**Crystals that contain chlorine: electronic permittivity, effective hole mass and volume per atom**

We calculate the electronic permittivity, effective hole mass and volume per atom of 12 crystals that contain chlorine with PBE, using VASP, and collect the results below.

```
crystal,structure,electronic relative permittivity,hole mass (mₑ),volume per atom (Å³)
Tl2BrCl,P4/mmm,5.4,0.438,31.4
YClO,P4/nmm,4.3,0.972,17.2
CsRbMg2Cl6,P-6m2,2.6,2.086,29.1
KClO3,R3m,2.3,3.687,18.0
LiAgBrCl,P4/mmm,4.2,0.573,21.9
LiAuCl2,R-3m,4.6,1.029,20.0
Rb3BrCl2,P-6m2,2.4,2.708,39.4
TlCl,zinc blende,2.9,1.732,46.7
LiCl,rock salt,3.0,1.186,17.0
LiAg3Br2Cl2,P4mm,4.8,0.582,22.9
Li3BrCl2,P-6m2,3.1,0.840,18.7
CaClF,P6_3/mmc,2.9,1.394,18.7
```

At 5.4, the electronic permittivity of Tl2BrCl is the highest in the set. KClO3 has the lowest, 2.3. A larger effective hole mass usually goes with a lower electronic permittivity in this set. The trend fails for LiAuCl2 against LiAgBrCl: LiAuCl2 leads in effective hole mass (1.029 mₑ against 0.573 mₑ), but its electronic permittivity is higher (4.6 against 4.2).

Calculations like these leave open whether every listed crystal can be made, and some exist only on paper.